### Comparison of ionisation energy, electron affinity, surface energy and band gap across films with (11-20) faces

The table below lists the ionisation energy, electron affinity, surface energy and band gap of 8 films with (11-20) faces, as calculated with PBEsol in the unnamed code.

```
crystal            crystal structure    film  ionisation energy (eV)  electron affinity (eV)  surface energy (J/m²)  band gap (eV)
AmRbO2F2(11-20)                 R-3m   4.2 Å                    3.57                    3.36                   0.23          0.213
Zn3HgS4(11-20)                  P3m1   3.9 Å                    6.02                    3.66                   0.31          2.355
AlInSbAs(11-20)                 P3m1  13.0 Å                    4.92                    4.14                   0.51          0.780
Ga2In2AsN3(11-20)                R3m   3.5 Å                    5.52                    3.87                   0.68          1.659
In4AsP3(11-20)                   R3m   6.3 Å                    5.14                    4.64                   0.69          0.500
Si2Ge3C(11-20)                  P3m1   3.7 Å                    4.77                    4.32                   0.74          0.453
Ga4InP5(11-20)                   R3m   5.9 Å                    5.37                    4.99                   0.85          0.381
Mg2ZnCdO4(11-20)                P3m1   6.7 Å                    5.70                    4.07                   1.06          1.631
```

A tendency can be seen in the table: where the band gap is larger, the ionisation energy is usually higher too. The trend does not hold for AlInSbAs(11-20) and Ga4InP5(11-20): although AlInSbAs(11-20) has the larger band gap of the two (0.780 eV against 0.381 eV), its ionisation energy of 4.92 eV is lower than the 5.37 eV of Ga4InP5(11-20). The ionisation energy ranges from 3.57 eV for AmRbO2F2(11-20) to 6.02 eV for Zn3HgS4(11-20).